Crystals that contain tellurium: Young's modulus, Poisson's ratio and Debye temperature

Listed below are 10 crystals that contain tellurium together with their Young's modulus, Poisson's ratio and Debye temperature. These values were obtained from calculations with rVV10 performed in the unnamed plane-wave code.

| crystal | structure | Young's modulus (GPa) | Poisson's ratio | elastic Debye temperature (K) |
|---|---|---|---|---|
| HfPdTe4 | P2/m | 36 | 0.341 | 144.2 |
| TeSe5 | C2 | 36 | 0.270 | 181.8 |
| TeSe | C2 | 38 | 0.268 | 173.2 |
| Te5Se | C2 | 39 | 0.264 | 166.1 |
| As4Te4SeS | P2/m | 56 | 0.253 | 219.5 |
| PbAs2Te2S2 | R-3m | 59 | 0.257 | 218.8 |
| ZrTe2 | Pa-3 | 60 | 0.341 | 202.4 |
| PdTe2 | Pa-3 | 61 | 0.356 | 193.1 |
| MoTe2 | Pa-3 | 101 | 0.283 | 258.4 |
| WTe2 | Pa-3 | 113 | 0.300 | 242.1 |

The Debye temperature and the Young's modulus tended to rise together: where the Debye temperature was higher, the Young's modulus was usually higher as well. An exception to this tendency was As4Te4SeS: its Debye temperature was higher than that of PdTe2 (219.5 K against 193.1 K), yet its Young's modulus was lower (56 GPa against 61 GPa). The highest Debye temperature in the table was found for MoTe2 (258.4 K), the lowest for HfPdTe4 (144.2 K).